**Table of maximum zone-centre phonon frequency without LO shift and Debye temperature for crystals of three elements**

The table lists the maximum zone-centre phonon frequency without LO shift and Debye temperature of 7 crystals of three elements, calculated with PET-MAD-S 1.6 in UPET.

```
crystal            max. phonon at Γ, no LO shift (cm⁻¹)  elastic Debye temperature (K)
In2MoB2 (Imm2)                                   792.21                         325.61
HfZnO3 (R3c)                                     766.25                         459.94
NaBO2 (I-42d)                                    987.71                         878.41
LiBeSb (P6_3/mmc)                                536.84                         314.86
GePb2C (R3m)                                     452.57                         190.04
AgSbS (Pnma)                                     337.09                         143.73
MgPtSe2 (C2/m)                                   256.45                         229.67
```

In general, the Debye temperature is higher where the maximum zone-centre phonon frequency without LO shift is higher. One deviation concerns In2MoB2 and HfZnO3: with 792.21 cm⁻¹ against 766.25 cm⁻¹, In2MoB2 has the higher maximum zone-centre phonon frequency without LO shift, yet its Debye temperature, 325.61 K, is lower than the 459.94 K of HfZnO3. With 878.41 K, the Debye temperature of NaBO2 is the highest in the set. With 143.73 K, that of AgSbS is the lowest.